For 13 films with (010) faces that contain arsenic, the mean nearest-neighbour distance, minimum direct gap and surface energy were computed with PBEsol in VASP, and the results appear in the table.

| crystal | crystal structure | film | mean nearest-neighbour distance (Å) | minimum direct gap (eV) | surface energy (J/m²) |
|---|---|---|---|---|---|
| Al3As2P(010) | Cc | 6.0 Å | 2.378 | 0.18 | 0.94 |
| Al2Ga4Sb3As3(010) | Cm | 18.8 Å | 2.505 | 0.24 | 0.60 |
| Sb4AsPS4(010) | Cm | 7.9 Å | 2.468 | 0.43 | 0.54 |
| LaAsTe(010) | Pnma | 8.3 Å | 2.791 | 0.47 | 0.90 |
| In2SbAs(010) | Cm | 13.4 Å | 2.676 | 0.52 | 0.48 |
| AlIn2Sb2As(010) | Imm2 | 6.6 Å | 2.665 | 0.58 | 0.53 |
| GaIn2As3(010) | Cc | 12.6 Å | 2.505 | 0.67 | 0.59 |
| Al2In3As4N(010) | R3m | 8.1 Å | 2.381 | 0.77 | 0.51 |
| GaInAsP(010) | Pm | 18.3 Å | 2.420 | 0.91 | 0.63 |
| In3As2P(010) | Imm2 | 6.4 Å | 2.585 | 1.02 | 0.60 |
| Ga3InSbAs3(010) | Cm | 8.3 Å | 2.492 | 1.04 | 0.54 |
| Al4Sb3As(010) | Cm | 8.6 Å | 2.557 | 1.09 | 0.63 |
| GaIn3As2P2(010) | Cm | 4.2 Å | 2.433 | 1.82 | 0.52 |

No clear link between the minimum direct gap and the surface energy emerged from these values. The minimum direct gap ranged from 0.18 eV for Al3As2P(010) to 1.82 eV for GaIn3As2P2(010).